# Calculated work function and density of states near the Fermi level of films that contain silicon

Listed below are 10 films that contain silicon with their work function and density of states near the Fermi level, calculated in GPAW at the r2SCAN level. The crystal structures were relaxed beforehand with PBE.

| crystal | crystal structure | film | work function (eV) | DOS within 0.2 eV of the Fermi level (states/eV per atom) |
|---|---|---|---|---|
| Ni2RuSi6(100) | I4/mmm | 5.8 Å | 5.003 | 0.43 |
| WSiAs(001) | – | 8 Å, As at the surface | 4.984 | 0.71 |
| TiIrSi2(010) | Pmc2_1 | 4.7 Å | 4.889 | 0.62 |
| PdPtSi2(100) | Pmn2_1 | 5.3 Å | 4.734 | 0.40 |
| TiTaSi2(11-20) | R-3m | 7.2 Å | 4.613 | 0.68 |
| WSi2(001) | I4/mmm | 11.8 Å | 4.611 | 0.37 |
| TaSi2(0001) | P6_422 | 6.6 Å | 4.212 | 0.81 |
| Ta2Si(101) | I4/mcm | 3.9 Å | 4.133 | 0.76 |
| SrZnAlSi2(11-20) | P3m1 | 8.3 Å | 4.063 | 0.53 |
| HfTiSi2(010) | P2_1/m | 5.6 Å | 3.971 | 0.43 |

Ordering the crystals by work function gives no recognisable order in the density of states near the Fermi level. TaSi2(0001) shows the highest density of states near the Fermi level in the table, 0.81 states/eV per atom. The lowest density of states near the Fermi level, 0.37 states/eV per atom, belongs to WSi2(001).